Calculated electron affinity, ionisation energy and band gap of films that contain chlorine

11 films that contain chlorine listed. Their electron affinity, ionisation energy and band gap were calculated with HSE06, run in VASP. Relaxation was done separately, with PBEsol.

```
crystal,crystal structure,film,electron affinity (eV),ionisation energy (eV),band gap (eV)
SrCl2(010),–,"13 Å, Cl at the surface",2.080,8.50,6.42
Cs2TiCl6(111),Fm-3m,11.8 Å,3.842,7.57,3.73
KNa2Cl3(010),Immm,14.8 Å,1.175,7.42,6.24
KCl(001),rock salt,18.7 Å,0.959,7.22,6.26
Rb2CdCl4(100),I4/mmm,13.0 Å,2.539,7.06,4.52
AgCl(110),rock salt,15.4 Å,4.054,6.49,2.44
Cu2AgCl3(100),I-4m2,7.5 Å,4.054,6.36,2.30
Li3ICl2(100),I4/mmm,3.9 Å,1.699,6.11,4.41
Cu5Cl3F2(110),–,"9 Å, F at the surface",3.864,5.96,2.10
CuCl(11-20),wurtzite,3.7 Å,2.636,5.96,3.32
Mg2AsCl(11-20),R3m,4.4 Å,3.420,5.80,2.38
```

Most crystals here follow one pattern. The larger the band gap, the smaller the electron affinity. A few break it. Not all pairs follow. For SrCl2(010), band gap is 6.42 eV and electron affinity is 2.080 eV. For KNa2Cl3(010), band gap is 6.24 eV and electron affinity is 1.175 eV. So the larger band gap comes with the larger electron affinity here. The 3 crystals that contain copper average 3.518 eV in electron affinity. The others average 2.471 eV.